### Results for films with (001) faces: minimum direct gap, ionisation energy and electron affinity

The table below lists minimum direct gap, ionisation energy and electron affinity for 9 films with (001) faces, all calculated with LAK in VASP. The crystal structures had been relaxed beforehand, using PBE.

| crystal | crystal structure | film | minimum direct gap (eV) | ionisation energy (eV) | electron affinity (eV) |
|---|---|---|---|---|---|
| SnO2(001) | I4_1/amd | 20.8 Å | 0.531 | 6.666 | 6.244 |
| GeO2(001) | P4_12_12 | 5.5 Å | 2.638 | 8.541 | 5.903 |
| Ag2SO4(001) | Fddd | 15.3 Å | 1.667 | 6.422 | 4.755 |
| CoSbS(001) | P2_13 | 8.8 Å | 0.615 | 4.926 | 4.437 |
| Ge(001) | diamond | 17.3 Å, H-capped | 1.063 | 4.697 | 3.634 |
| Sc2AlN3(001) | Immm | 9.2 Å | 1.217 | 3.616 | 2.399 |
| CaBr2(001) | – | 11 Å, Ca at the surface | 4.716 | 6.751 | 2.035 |
| KI(001) | rock salt | 18.0 Å | 4.393 | 6.013 | 1.620 |
| SrO(001) | rock salt | 10.4 Å | 2.686 | 3.835 | 1.149 |

The minimum direct gap and the electron affinity tend to move in opposite directions: where the minimum direct gap is larger, the electron affinity is mostly smaller. The tendency does not hold for GeO2(001) and Ge(001). The minimum direct gap is 2.638 eV for GeO2(001) and 1.063 eV for Ge(001), while the electron affinity is 5.903 eV and 3.634 eV respectively, so the electron affinity of GeO2(001) is larger. For the electron affinity, the extremes are SnO2(001) (6.244 eV) and SrO(001) (1.149 eV).